# Crystals that contain arsenic, with calculated band gap and volume per atom

This table gives the band gap and volume per atom of 19 crystals that contain arsenic. The values come from r2SCAN calculations run in VASP 6.6.1. No calculation was needed for the mean atomic mass. The formula determines it.

\begin{tabular}{lrrr}
\hline
crystal & band gap (eV) & mean atomic mass (u) & volume per atom (Å³) \\
\hline
TaZn2SbAs4 (Pmm2) & 0.000 & 91.64 & 25.25 \\
BiAs (R3m) & 0.000 & 141.95 & 28.65 \\
GaIn6As6P (R3m) & 0.000 & 88.51 & 27.31 \\
CoRhAs (P-62m) & 0.000 & 78.92 & 13.89 \\
CsSn2AsBr2 (P-6m2) & 0.000 & 100.84 & 33.78 \\
Sn3As4 (P6\_3/m) & 0.000 & 93.69 & 32.88 \\
Ga2In3Sb4As (R3m) & 0.000 & 104.59 & 31.32 \\
Al2In2AsN3 (P3m1) & 0.000 & 50.07 & 15.70 \\
Ag6AsPO8 (P23) & 0.259 & 55.07 & 14.06 \\
ZnSnAs2 (I-42d) & 0.327 & 83.48 & 25.29 \\
Ga3CuAs2Te2 (P-4m2) & 0.332 & 84.72 & 24.98 \\
AlGa2As2N (I-4m2) & 0.366 & 55.05 & 18.44 \\
CdSiSbAs (I2\_12\_12\_1) & 0.488 & 84.29 & 27.10 \\
RuAs2 (Pnnm) & 0.586 & 83.64 & 16.88 \\
GaIn2AsP2 (Cm) & 0.847 & 72.71 & 24.67 \\
Lu2VAsS8 (I-4m2) & 1.033 & 61.02 & 23.61 \\
Al3AsP2 (Cm) & 2.163 & 36.30 & 21.25 \\
CsZnAs3O6 (R3) & 3.404 & 47.19 & 18.53 \\
BAsO4 (P3\_121) & 5.034 & 24.95 & 10.40 \\
\hline
\end{tabular}

CsSn2AsBr2 has the largest volume per atom, with 33.78 Å³. BAsO4 has the smallest, with 10.40 Å³. In most cases, the crystal with the larger volume per atom also has the higher mean atomic mass. Some pairs break this pattern.

Al3AsP2 and CoRhAs go against this tendency. Al3AsP2 has the larger volume per atom of the two (21.25 Å³ against 13.89 Å³). Yet its mean atomic mass is lower (36.30 u against 78.92 u). A mean volume per atom of 14.33 Å³ holds for the 3 crystals that contain oxygen. The remaining crystals give a mean of 24.44 Å³.